Table of elastic constant C11 and longitudinal speed of sound for crystals that contain strontium

Using UPET with PET-OMat-S, we calculated the elastic constant C11 and longitudinal speed of sound for 8 crystals that contain strontium. The table shows what came out.

| crystal | structure | C11 (GPa) | longitudinal speed of sound (km/s) |
|---|---|---|---|
| SrFeRu2O6 | Fm-3m | 234.0 | 6.1 |
| SrPtSn3 | I4mm | 88.2 | 3.3 |
| Sr2MnFeO6 | Fm-3m | 222.3 | 6.6 |
| SrCaRu2O6 | Fm-3m | 242.6 | 6.3 |
| Sr2PCl | R-3m | 64.0 | 4.0 |
| SrLi4Se2I2 | P4/mmm | 43.5 | 3.3 |
| SrLiGaP2 | I-4m2 | 136.2 | 4.9 |
| Sr2VAlO6 | P4/mmm | 280.3 | 7.7 |

- Taking only the 4 crystals that contain oxygen, we get a mean longitudinal speed of sound of 6.7 km/s. The other crystals give 3.9 km/s.
- As a rule of thumb for this table, the elastic constant C11 is higher in crystals whose longitudinal speed of sound is higher.
- The tendency does not hold everywhere. Compare Sr2MnFeO6 and SrFeRu2O6: the longitudinal speed of sound is 6.6 km/s for Sr2MnFeO6 and 6.1 km/s for SrFeRu2O6, while the elastic constant C11 is 222.3 GPa for Sr2MnFeO6 and 234.0 GPa for SrFeRu2O6, so the elastic constant C11 of Sr2MnFeO6 is lower.